### Computed electron affinity, minimum direct gap and ionisation energy of films with (11-20) faces

We calculated the electron affinity, minimum direct gap and ionisation energy of 9 films with (11-20) faces with PBEsol, using the unnamed code, and collected the results in the table below.

| crystal | crystal structure | film | electron affinity (eV) | minimum direct gap (eV) | ionisation energy (eV) |
|---|---|---|---|---|---|
| RbGaSbH(11-20) | P3m1 | 10.9 Å | 2.68 | 1.68 | 4.1 |
| SrMg2As2(11-20) | P-3m1 | 13.2 Å | 3.06 | 1.21 | 4.3 |
| Si2GeSn(11-20) | R3m | 8.1 Å, H-capped | 3.53 | 1.03 | 4.6 |
| GaInP2(11-20) | P3m1 | 8.0 Å | 3.82 | 1.77 | 5.4 |
| ZnInAsSe(11-20) | R3m | 12.5 Å | 4.21 | 1.00 | 5.2 |
| Cd2H2BrClO2(11-20) | P3m1 | 7.4 Å | 4.26 | 2.83 | 7.1 |
| ZnHgSeS(11-20) | P3m1 | 8.1 Å | 4.39 | 1.29 | 5.7 |
| Zn3Hg2S5(11-20) | – | 8 Å, S at the surface | 4.39 | 1.50 | 5.9 |
| GaIn2P3(11-20) | P3m1 | 6.1 Å | 4.78 | 0.79 | 5.3 |

There is a tendency for a higher ionisation energy to come with a larger electron affinity, with some exceptions. One exception is Cd2H2BrClO2(11-20) compared with GaIn2P3(11-20): Cd2H2BrClO2(11-20) has the higher ionisation energy of the two (7.1 eV against 5.3 eV), yet its electron affinity is smaller (4.26 eV against 4.78 eV). On average, the electron affinity is 4.33 eV for the 3 crystals that contain zinc and 3.69 eV for all others. For the electron affinity, the range runs from 2.68 eV for RbGaSbH(11-20) up to 4.78 eV for GaIn2P3(11-20).